Calculations with PET-MAD-S 1.6 in UPET gave the Debye temperature, elastic constant C44 and minimum optical phonon frequency shown here. The table contains 10 crystals of space group P-6m2 that contain nitrogen.

| crystal | elastic Debye temperature (K) | C44 (GPa) | min. optical phonon at Γ (cm⁻¹) |
|---|---|---|---|
| W2MoN3 | 456.4 | 80 | 66.13 |
| La2VMoN4 | 523.2 | 96 | 75.77 |
| TiTa2CN2 | 565.7 | 121 | 86.57 |
| HfMo3N4 | 563.3 | 137 | 96.22 |
| Ta2NbCN2 | 565.8 | 150 | 100.58 |
| Zr2TiNbN4 | 737.5 | 152 | 117.53 |
| HfNb2VN4 | 657.5 | 155 | 120.99 |
| ZrTaN2 | 596.6 | 176 | 153.62 |
| Sc2TaNbN4 | 713.8 | 184 | 119.38 |
| Ta2NbN3 | 618.1 | 210 | 119.63 |

The largest value of the elastic constant C44 is 210 GPa, for Ta2NbN3. The smallest is 80 GPa, for W2MoN3. The elastic constant C44 mostly rises with the minimum optical phonon frequency. Crystals with a higher minimum optical phonon frequency usually show a higher elastic constant C44.

HfNb2VN4 and Sc2TaNbN4 go against this tendency. HfNb2VN4 has the higher minimum optical phonon frequency of the two (120.99 cm⁻¹ against 119.38 cm⁻¹). Yet its elastic constant C44 is lower (155 GPa against 184 GPa). ZrTaN2 is a further exception. Its minimum optical phonon frequency is higher than that of Ta2NbN3, at 153.62 cm⁻¹ against 119.63 cm⁻¹. Its elastic constant C44 is nevertheless lower, at 176 GPa against 210 GPa.